**Computed values of mean nearest-neighbour distance and density of states near the Fermi level for films with (101) faces that contain oxygen**

The mean nearest-neighbour distance and density of states near the Fermi level of 13 films with (101) faces that contain oxygen were obtained from PBEsol calculations run in VASP, and the results are tabulated here.

```
crystal       crystal structure                    film  mean nearest-neighbour distance (Å)  DOS within 0.2 eV of the Fermi level (states/eV per atom)
HfWO4(101)               P4/mmm                  11.4 Å                                2.071                                                        0.6
TlNi2SO(101)                  –   7 Å, O at the surface                                2.125                                                        0.9
FeO(101)               P4_2/mmc                   4.8 Å                                1.865                                                        0.6
Cu3SeO2(101)                  –  8 Å, Se at the surface                                1.967                                                        0.5
Ag3SeO2(101)                  –  8 Å, Se at the surface                                2.134                                                        0.4
Sm2SbO2(101)             I4/mmm                   3.7 Å                                2.383                                                        3.4
La2BiO2(101)             I4/mmm                   7.7 Å                                2.463                                                        0.3
Sm2TeO2(101)             I4/mmm                   7.5 Å                                2.399                                                        2.8
Ag3NO2(101)                   –   8 Å, N at the surface                                2.040                                                        0.4
Cu3SO2(101)                   –   8 Å, S at the surface                                1.942                                                        0.4
Gd2BiO2(101)             I4/mmm                   7.4 Å                                2.396                                                        0.3
AgO(101)               P4_2/mmc                   5.6 Å                                2.036                                                        0.4
CuO(101)               P4_2/mmc                   5.0 Å                                1.837                                                        0.7
```

The densities of states near the Fermi level did not follow the mean nearest-neighbour distances in any clear way.